For each of 10 crystals of space group C222, the formation energy, mean nearest-neighbour distance and density were calculated with PET-OMat-S, using UPET, and are entered in the table.

| crystal | formation energy (eV/atom) | mean nearest-neighbour distance (Å) | density (g/cm³) |
|---|---|---|---|
| Y2Sc5GaN8 | −1.596 | 2.26 | 4.95 |
| Mg3Te2Se | −0.894 | 2.74 | 4.01 |
| Ti2TaNbSi8 | −0.536 | 2.55 | 5.68 |
| ZnCdHgSe3 | −0.493 | 2.60 | 6.09 |
| Sc2GeSnSb2Te8 | −0.427 | 2.95 | 5.77 |
| Hg5TeSe2S2 | −0.147 | 2.68 | 7.39 |
| Cd3HgAs8 | −0.025 | 2.57 | 5.86 |
| AuPdBi8 | −0.020 | 2.97 | 11.12 |
| CdHg3As8 | 0.040 | 2.58 | 6.63 |
| GaAlSb2 | 0.054 | 2.88 | 5.88 |

GaAlSb2 has the highest formation energy, at 0.054 eV/atom. Y2Sc5GaN8 has the lowest, at −1.596 eV/atom. Most crystals with a higher formation energy have a higher density too, but the trend is not strict. Against the trend, GaAlSb2 has a density of 5.88 g/cm³, lower than the 7.39 g/cm³ of Hg5TeSe2S2, even though its formation energy of 0.054 eV/atom is higher than the −0.147 eV/atom of Hg5TeSe2S2. The same happens with Cd3HgAs8 against ZnCdHgSe3. Cd3HgAs8 shows the higher formation energy, −0.025 eV/atom to −0.493 eV/atom, while its density of 5.86 g/cm³ is lower than the 6.09 g/cm³ of ZnCdHgSe3.